**Table of lattice parameter b and lattice parameter a for crystals of space group Ibam**

For 6 crystals of space group Ibam we calculated the lattice parameter b and lattice parameter a with PET-MAD-S 1.6+D3(BJ), using UPET 0.3.1, and the results are collected in the following table.

```
crystal	b (Å)	a (Å)
BeBr2	10.2982	5.592
GeSe2	9.2767	6.145
SnSe2	9.3852	6.241
Ba2ZnAs2	13.4139	6.827
Ba2ZnSb2	14.1313	7.141
Ba2ZnBi2	14.4288	7.277
```

The lattice parameter a and the lattice parameter b mostly rise together here. Not every pair fits. GeSe2 has a lattice parameter a of 6.145 Å and BeBr2 one of 5.592 Å, so the lattice parameter a of GeSe2 is larger, but the lattice parameter b of GeSe2 is smaller: 9.2767 Å, compared with 10.2982 Å for BeBr2. If we split the table, the 3 crystals that contain zinc come to a mean lattice parameter a of 7.082 Å, compared with 5.993 Å for the others.